We calculated the band gaps of 12 crystals that contain oxygen with optB86b-vdW, running the calculations in VASP. The table gathers the results. The structures used here were relaxed beforehand with r2SCAN, another method. Unlike the other values, the mean atomic mass is simply worked out from the formula of each crystal.

```
crystal    structure  mean atomic mass (u)  band gap (eV)
Na2MoO3         C2/m                  31.7           0.00
RuPbBi2O6       Pmm2                  82.2           0.00
WSnO4         I4_1md                  61.1           0.00
Ti3TaO8         Pmmm                  37.7           0.00
BiO2            C2/c                  80.3           1.32
SrCaTi2O6     P4/mmm                  31.9           1.84
NaMgGaO3        C2/c                  27.5           2.37
Ga2O3           C2/m                  37.5           2.37
Na3PN2O6        Imm2                  18.7           2.38
Sr2HfTiO6       Amm2                  49.8           2.53
NaMgAlO3        C2/c                  20.4           2.71
NaMgBO3         C2/c                  17.7           3.92
```

In NaMgBO3 3.92 eV, NaMgAlO3 2.71 eV, NaMgGaO3 2.37 eV, a single element is replaced by the next one down its group each time, and the band gap goes down with each replacement. Sort the rows by mean atomic mass and the band gap mostly drops as you go, so a higher mean atomic mass usually means a smaller band gap. The trend breaks for Sr2HfTiO6 and Na2MoO3: Sr2HfTiO6 has a higher mean atomic mass (49.8 u, against 31.7 u for Na2MoO3), but the band gap of Sr2HfTiO6 is larger, at 2.53 eV against 0.00 eV. The same kind of deviation appears for BiO2 and Ti3TaO8. Although BiO2 has the higher mean atomic mass of the two (80.3 u versus 37.7 u), its band gap is larger: 1.32 eV for BiO2 and 0.00 eV for Ti3TaO8. Even with nearly equal mean atomic mass, at 31.7 u for Na2MoO3 and 31.9 u for SrCaTi2O6, the two crystals differ clearly in band gap, which is 0.00 eV and 1.84 eV.